The table lists the electron affinity and band gap of 10 single layers, all calculated with PBE+D4 in CP2K 2026.2.

```
crystal,electron affinity (eV),band gap (eV)
Sb2Te3,4.2,0.76
As2Te2Se,3.9,0.95
Bi2Se3,5.0,0.95
Bi2Te3,4.4,1.02
Bi2S3,4.6,1.46
InTe,3.5,1.60
GaSe,3.9,2.06
CdCl2,4.1,3.99
AlHSO,1.4,4.07
AlHO2,0.7,5.05
```

In general, the band gap is smaller where the electron affinity is larger, though not in every case. The tendency does not hold for Bi2S3 and As2Te2Se. The electron affinity of Bi2S3 is larger (4.6 eV against 3.9 eV), but its band gap is larger (1.46 eV against 0.95 eV). Another exception: CdCl2 has a larger electron affinity than InTe (4.1 eV against 3.5 eV), yet its band gap is larger, 3.99 eV compared with 1.60 eV.